# Crystals that contain antimony and their calculated elastic constant C11, formation energy and elastic constant C33

The table below lists the elastic constant C11, formation energy and elastic constant C33 of 9 crystals that contain antimony, as calculated with MACE-MPA-0 in MACE.

| crystal | structure | C11 (GPa) | formation energy (eV/atom) | C33 (GPa) |
|---|---|---|---|---|
| Na7Pt4Sb | R3 | 26 | -0.093 | 43.1 |
| EuPdSb | P6_3/mmc | 129 | -0.950 | 47.4 |
| Ga4InSb5 | I-4 | 73 | -0.150 | 66.8 |
| In4SbP3 | I-42m | 80 | -0.182 | 78.9 |
| Al2GaIn4Sb7 | R3m | 75 | -0.122 | 83.7 |
| AlInSbP | P-4m2 | 96 | -0.219 | 84.4 |
| AlSb | wurtzite | 86 | -0.167 | 90.8 |
| Al3Sb2As | P3m1 | 96 | -0.241 | 105.4 |
| Ba2AlSbO6 | P4/mmm | 247 | -2.518 | 171.4 |

The highest formation energy in the table belongs to Na7Pt4Sb (-0.093 eV/atom), the lowest to Ba2AlSbO6 (-2.518 eV/atom). A higher elastic constant C11 is generally accompanied by a lower formation energy in this table. One exception is Al2GaIn4Sb7. Its elastic constant C11 of 75 GPa exceeds the 73 GPa of Ga4InSb5, while its formation energy, at -0.122 eV/atom, is higher than that of Ga4InSb5, at -0.150 eV/atom.